Films that contain tungsten: mean nearest-neighbour distance and surface energy

In this section I turn to 8 films that contain tungsten. Their mean nearest-neighbour distance and surface energy, as listed below, come from calculations with PET-MAD-S 1.6 that I carried out in UPET.

| crystal | crystal structure | film | mean nearest-neighbour distance (Å) | surface energy (J/m²) |
|---|---|---|---|---|
| NbW(010) | Cmmm | 6.8 Å | 2.7439 | 2.85 |
| Ta2NbW5(100) | I4/mmm | 9.0 Å | 2.7029 | 3.13 |
| NbWMo2(010) | Cmm2 | 9.1 Å | 2.6772 | 2.89 |
| TiW(001) | P2_1/m | 10.3 Å | 2.6239 | 2.71 |
| AlCoW(0001) | P3_112 | 4.3 Å | 2.5034 | 1.95 |
| TaNbWC3(010) | Imm2 | 4.4 Å | 2.1700 | 1.48 |
| WMoN2(11-20) | P-6m2 | 8.5 Å | 2.1093 | 2.05 |
| NbWO4(100) | Cmmm | 13.9 Å | 1.9653 | 1.83 |

The highest surface energy in the table belongs to Ta2NbW5(100) and the lowest to TaNbWC3(010). A larger mean nearest-neighbour distance goes, in most cases, with a higher surface energy. I note an exception in NbW(010) and Ta2NbW5(100). Although NbW(010) has a larger mean nearest-neighbour distance (2.7439 Å) than Ta2NbW5(100) (2.7029 Å), its surface energy of 2.85 J/m² is lower than the 3.13 J/m² found for Ta2NbW5(100).